Using VASP at the r2SCAN level, we obtain the work function and mean nearest-neighbour distance of 13 films that contain lithium, listed in the table.

| crystal | crystal structure | film | work function (eV) | mean nearest-neighbour distance (Å) |
|---|---|---|---|---|
| LiTiO2(001) | I4_1/amd | 8.4 Å | 2.22 | 2.0107 |
| LiCoAs(001) | P4/nmm | 12.1 Å | 2.89 | 2.4396 |
| LiRh2As(110) | Heusler | 10.3 Å | 4.04 | 2.5018 |
| Li3Ga2(0001) | R-3m | 9.2 Å | 4.28 | 2.5711 |
| Li2GaAu(110) | F-43m | 6.5 Å | 3.75 | 2.5743 |
| LiAg(110) | – | 10 Å, Ag at the surface | 3.77 | 2.5990 |
| LiPd2Ge(110) | Heusler | 4.2 Å | 4.02 | 2.5997 |
| LiZn3(0001) | P6_3/mmc | 4.3 Å | 3.89 | 2.6462 |
| LiPd2Sn(110) | Heusler | 8.9 Å | 4.27 | 2.6496 |
| LiLu2Pt(110) | Heusler | 9.6 Å | 3.33 | 2.9045 |
| NaLi(110) | – | 10 Å, Na at the surface | 3.22 | 2.9651 |
| LiBi(110) | P4/mmm | 9.4 Å | 3.73 | 3.0155 |
| LiSc(0001) | – | 10 Å, Sc at the surface | 3.89 | 3.0527 |

Li3Ga2(0001) gives the largest work function, 4.28 eV. At the other end, LiTiO2(001) gives 2.22 eV. Comparing the mean nearest-neighbour distance with the work function, we see no consistent pattern.